## Summary of volume per atom and density for crystals of space group Pm-3m

Below are 12 crystals of space group Pm-3m. Their volume per atom and density were calculated using PBE as implemented in VASP. The mean atomic mass column is derived from the formula and is not a result of the runs.

| crystal | volume per atom (Å³) | mean atomic mass (u) | density (g/cm³) |
|---|---|---|---|
| Ti4C3 | 11.44 | 32.5 | 4.72 |
| Tl3Te2 | 44.13 | 173.7 | 6.54 |
| Rb3NaH | 50.19 | 56.1 | 1.85 |
| ScS4 | 23.52 | 34.6 | 2.45 |
| Zr4Al | 26.28 | 78.4 | 4.95 |
| Ga3InN | 17.77 | 67.6 | 6.32 |
| Mg3TiN | 16.55 | 27.0 | 2.71 |
| Be4TeSe3 | 16.60 | 50.1 | 5.01 |
| In3Mo3Te | 23.49 | 108.6 | 7.67 |
| Si4N | 13.18 | 25.3 | 3.18 |
| Ti4W | 18.13 | 75.1 | 6.88 |
| Al4Co | 18.29 | 33.4 | 3.03 |

The density ranges from 1.85 g/cm³ for Rb3NaH to 7.67 g/cm³ for In3Mo3Te. The mean atomic mass generally follows the density: where one is higher, the other is usually higher.

The tendency does not hold for Ti4C3 against Rb3NaH: the density is higher for Ti4C3 (4.72 g/cm³ against 1.85 g/cm³), whereas its mean atomic mass is lower (32.5 u against 56.1 u). Rb3NaH is less dense than Ti4C3 despite its heavier atoms, because they take up more room (50.19 Å³ per atom against 11.44 Å³). Likewise, Si4N has a higher density than ScS4 (3.18 g/cm³ and 2.45 g/cm³ respectively), although the mean atomic mass of Si4N, 25.3 u, is lower than that of ScS4, 34.6 u. With a volume per atom of 23.52 Å³ against 13.18 Å³ for Si4N, ScS4 ends up less dense even though its atoms are heavier. The 3 crystals that contain tellurium have a mean density of 6.41 g/cm³, against 4.01 g/cm³ for the rest.